The following table gives the density and lattice parameter c for 6 crystals of space group Pmm2 that contain germanium. These values come from optB88-vdW calculations carried out in CP2K 2026.2.

```
crystal    density (g/cm³)  c (Å)
Si11Ge                2.56  5.481
Si2GeC                3.66  5.109
SiGe                  3.79  5.601
SiGeSn2               4.80  6.215
TaGeSnC               7.82  6.539
W3MoSi7Ge             9.00  7.948
```

The lattice parameter c is largest for W3MoSi7Ge (7.948 Å) and smallest for Si2GeC (5.109 Å). Where the lattice parameter c is larger, the density is usually higher too. The trend does not hold for Si11Ge and Si2GeC. Although the lattice parameter c of Si11Ge is larger (5.481 Å compared with 5.109 Å), its density is lower, at 2.56 g/cm³ against 3.66 g/cm³.